**The effective hole mass, effective electron mass and mean nearest-neighbour distance of crystals of space group P-3m1**

The table below lists the effective hole mass, effective electron mass and mean nearest-neighbour distance of 11 crystals of space group P-3m1, all calculated with LDA in SIESTA.

```
crystal      hole mass (mₑ)  electron mass (mₑ)  mean nearest-neighbour distance (Å)
CaZn2P2               0.210                 0.3                                 2.49
Al2GaInS6             0.282                 0.4                                 2.39
Mg2Al2Te2S3           0.336                 0.3                                 2.42
Ca2MgSe3              0.375                 0.4                                 2.82
ScInN2                0.409                 0.4                                 2.26
Ca2MgS3               0.475                 0.4                                 2.70
Cs2PdC2               0.571                 0.4                                 2.19
YGa5N6                0.971                 0.2                                 2.15
Ba3CaTa2O9            1.323                 0.6                                 2.16
Y2Ge2O5               1.504                 0.4                                 2.27
GaAg2BiO4             1.592                 0.4                                 2.08
```

Among these crystals, Ca2MgSe3 has the largest mean nearest-neighbour distance (2.82 Å). The smallest value, 2.08 Å, is found for GaAg2BiO4. As a general pattern, the effective hole mass tends to be smaller where the mean nearest-neighbour distance is larger. Some crystals may not follow it. Exceptions do occur, such as Ca2MgS3 compared with Al2GaInS6. With 2.70 Å against 2.39 Å, Ca2MgS3 has the larger mean nearest-neighbour distance, but its effective hole mass (0.475 mₑ) is larger than that of Al2GaInS6 (0.282 mₑ).